**Crystals of space group Cmmm: density and volume per atom**

What follows are calculated density and volume per atom for 11 crystals of space group Cmmm. I did the calculations in VASP 6.6.1 at the PBE level. The mean atomic mass I list is simply worked out from the formula of each crystal.

| crystal | density (g/cm³) | mean atomic mass (u) | volume per atom (Å³) |
|---|---|---|---|
| Ta5W | 16.8 | 181.43 | 17.9 |
| MoTe2 | 6.7 | 117.05 | 28.9 |
| NdBi2S3 | 6.8 | 109.73 | 26.6 |
| ScAs6 | 5.5 | 70.64 | 21.2 |
| Y3C2 | 4.6 | 58.15 | 20.8 |
| TiPbO4 | 6.9 | 53.18 | 12.8 |
| Sn3C5 | 4.0 | 52.02 | 21.6 |
| BaO3 | 3.5 | 46.33 | 21.9 |
| Li3ZrO | 3.0 | 25.61 | 14.3 |
| CaSi2N2 | 1.9 | 24.85 | 21.2 |
| CsH5 | 3.0 | 22.99 | 12.8 |

The spread in density is set by Ta5W, at 16.8 g/cm³, and CaSi2N2, at 1.9 g/cm³. I see a general trend: a higher density usually comes with a higher mean atomic mass. I'd point out TiPbO4 and MoTe2 as a counterexample. TiPbO4 has a density of 6.9 g/cm³ and MoTe2 one of 6.7 g/cm³, while their mean atomic masses are 53.18 u and 117.05 u, so the mean atomic mass of TiPbO4 is lower.